I run PBEsol calculations in VASP 6.6.1 for 14 crystals of three elements, and the table shows the resulting electronic permittivity, elastic constant C44, volume per atom and birefringence.

```
crystal                    electronic relative permittivity  C44 (GPa)  volume per atom (Å³)  birefringence, extraordinary less ordinary index
AlGaO3 (R-3)                                           3.77       99.5                  9.14                                            −0.013
GaAlN2 (P3m1)                                          5.13       97.6                 10.92                                             0.037
YAsO4 (I4_1/a)                                         4.08       67.5                 11.58                                            −0.043
ScInO3 (P3m1)                                          5.18       73.7                 11.71                                            −0.099
SrAs2O6 (P-31m)                                        3.53       47.9                 12.57                                            −0.181
CaZrO3 (cubic perovskite)                              4.69       62.8                 13.79                                             0.000
LaVO4 (I4_1/amd)                                       4.26       34.4                 14.93                                             0.231
LiSbF6 (Fm-3m)                                         1.92       13.7                 15.10                                             0.000
LuAgS2 (R-3m)                                          8.42        5.3                 19.73                                            −0.172
BaClF (P4/nmm)                                         3.07       20.5                 22.48                                            −0.013
HfSiO4 (F-43m)                                         2.24       29.3                 22.98                                             0.000
MgBe3Te4 (P-43m)                                       7.07       32.2                 24.79                                             0.000
K2AgI3 (P-3m1)                                         3.94       10.9                 36.39                                            −0.120
Cs2IF (P4/mbm)                                         2.86        5.8                 39.37                                             0.072
```

- LuAgS2 has the lowest elastic constant C44, 5.3 GPa, and AlGaO3 the highest, 99.5 GPa.
- The elastic constant C44 and the volume per atom mostly run against each other. A higher elastic constant C44 usually comes with a smaller volume per atom.
- Compare MgBe3Te4 with LiSbF6. The elastic constant C44 is 32.2 GPa for MgBe3Te4 and 13.7 GPa for LiSbF6. The volume per atom is 24.79 Å³ and 15.10 Å³. So MgBe3Te4 has the higher elastic constant C44 and yet the larger volume per atom.